For 13 crystals of space group R3, the minimum direct gaps were calculated with LDA, using GPAW. The table collects the results. Before these calculations, all structures were relaxed with a different method, PBEsol. No calculation enters the mean atomic mass, which is fixed by the formula of each crystal.

| crystal | mean atomic mass (u) | minimum direct gap (eV) |
|---|---|---|
| Ru4Si3Ge | 70.15 | 0.270 |
| ScFe2BiO6 | 46.16 | 0.630 |
| Hf3Sn3N8 | 71.69 | 1.182 |
| Hf3Ge3N8 | 61.82 | 1.434 |
| CsHgAs3O6 | 59.48 | 1.758 |
| MgCdSn2O6 | 47.01 | 1.786 |
| Ga3InO6 | 42.00 | 2.273 |
| Hf3Si3N8 | 52.27 | 2.671 |
| ScGaBi2O6 | 62.86 | 3.091 |
| Mg2SiSnO6 | 29.14 | 3.615 |
| NaLiTaNbO6 | 39.98 | 4.184 |
| Mg2SiGeO6 | 24.53 | 4.775 |
| Mg2HfSiO6 | 35.12 | 4.913 |

Of all entries, Mg2HfSiO6 shows the largest minimum direct gap and Ru4Si3Ge the smallest minimum direct gap. Crystals with a higher mean atomic mass mostly have a smaller minimum direct gap. Compare ScGaBi2O6 with ScFe2BiO6: a higher mean atomic mass for ScGaBi2O6 (62.86 u against 46.16 u) comes with a larger minimum direct gap (3.091 eV against 0.630 eV).